## Log entry: effective electron mass and band gap of crystals that contain chlorine

Calculated values, PBE in GPAW 26.7.0: effective electron mass and band gap for 10 crystals that contain chlorine, one row per crystal. The mean atomic mass is fixed by the formula, so it is not part of the calculated results.

```
crystal              electron mass (mₑ)  mean atomic mass (u)  band gap (eV)
Pb2BrClF2 (P4mm)                  0.453                    95           3.00
Cs2Li2BrCl3 (P-4m2)               0.411                    58           4.58
CaClF (P4/nmm)                    0.716                    32           5.66
Cs3Ag2Cl5 (P4/mmm)                0.477                    79           2.37
Ba4H3Cl4F (I-42m)                 0.596                    59           3.77
ZnTl2I2Cl2 (P2_1)                 0.692                   114           3.37
Na3LiBrCl3 (Imm2)                 0.473                    33           4.44
Tl2ICl (P4/mmm)                   0.405                   143           1.93
Li2CuBr2Cl (P3m1)                 0.342                    45           1.83
K2SrSnCl6 (P4/mmm)                0.287                    50           1.70
```

I see a tendency for the effective electron mass to be larger where the band gap is larger. I note Cs2Li2BrCl3 as an exception. Against Cs3Ag2Cl5, it has the larger band gap (4.58 eV against 2.37 eV), while its effective electron mass is smaller (0.411 mₑ against 0.477 mₑ). Taking only the 3 crystals that contain fluorine, I get a mean effective electron mass of 0.588 mₑ. The others give 0.441 mₑ.